**Band gap, volume per atom and effective electron mass for a set of crystals that contain oxygen**

Given below are band gap, volume per atom and effective electron mass of 9 crystals that contain oxygen, as calculated with PBEsol using GPAW.

| crystal | structure | band gap (eV) | volume per atom (Å³) | electron mass (mₑ) |
|---|---|---|---|---|
| MgSiO3 | R-3 | 6.04 | 8.911 | 0.4 |
| Si2GeSnO8 | Cmm2 | 2.38 | 9.308 | 0.3 |
| Si2GeSnO8 | Imm2 | 2.58 | 9.375 | 0.3 |
| ScAlO3 | Imma | 3.49 | 9.532 | 1.7 |
| ZrHfSi2O8 | Imm2 | 3.01 | 10.279 | 1.2 |
| Zr2HfO6 | P-3m1 | 3.37 | 10.741 | 0.8 |
| NaAlO2 | P6_3/mmc | 1.79 | 11.286 | 0.3 |
| TiSnO3 | I4/m | 1.07 | 14.081 | 0.9 |
| Cs3CuO | P6_3/mmc | 1.54 | 37.054 | 0.5 |

The band gap ranges from 1.07 eV for TiSnO3 to 6.04 eV for MgSiO3. A tendency is seen: as the band gap rises, the volume per atom mostly falls.

The trend is not followed by Zr2HfO6 and Si2GeSnO8 (Cmm2). The band gap of Zr2HfO6 is larger (3.37 eV, against 2.38 eV for Si2GeSnO8 (Cmm2)), while the volume per atom of Zr2HfO6, at 10.741 Å³, is larger than the 9.308 Å³ of Si2GeSnO8 (Cmm2). Averaged over the 4 crystals that contain silicon, the band gap is 3.50 eV. Over the remaining crystals it is 2.25 eV.